The table below lists the mean nearest-neighbour distance, elastic constant C11, maximum zone-centre phonon frequency without LO shift and Young's modulus of 8 crystals that contain magnesium, calculated with PET-MAD-S 1.6+D3(BJ) in UPET.

```
crystal             mean nearest-neighbour distance (Å)  C11 (GPa)  max. phonon at Γ, no LO shift (cm⁻¹)  Young's modulus (GPa)
MgZnCl4 (P-4m2)                                  2.3112      53.70                                 411.8                   22.8
MgHgS2 (P-4m2)                                   2.4697      87.79                                 359.0                   43.9
MgBeHgS3 (P3m1)                                  2.2914      86.64                                 637.8                   57.0
Mg7Se3S4 (R3m)                                   2.4697      82.09                                 405.4                   50.2
Mg5Se2S3 (R3m)                                   2.4682      82.32                                 404.4                   49.8
Rb2MgZnF6 (P4/mmm)                               2.1917     138.52                                 432.8                  118.2
Mg5Te4S (I-4m2)                                  2.6886      62.85                                 334.5                   37.8
Mg3WO6 (R-3)                                     1.9392     255.01                                 866.9                  186.8
```

With 255.01 GPa, the elastic constant C11 of Mg3WO6 is the highest in this table. The elastic constant C11 of MgZnCl4, 53.70 GPa, is the lowest. On the whole, the elastic constant C11 rises with the Young's modulus: where the Young's modulus is higher, the elastic constant C11 is mostly higher too. Mg7Se3S4 and MgHgS2 go against this tendency. The Young's modulus is 50.2 GPa for Mg7Se3S4 and 43.9 GPa for MgHgS2, so it is higher for Mg7Se3S4, but the elastic constant C11 of Mg7Se3S4 is lower: 82.09 GPa compared with 87.79 GPa. Among the crystals in the table, 5 contain sulfur. Their mean elastic constant C11 is 80.34 GPa, compared with 149.08 GPa for all others.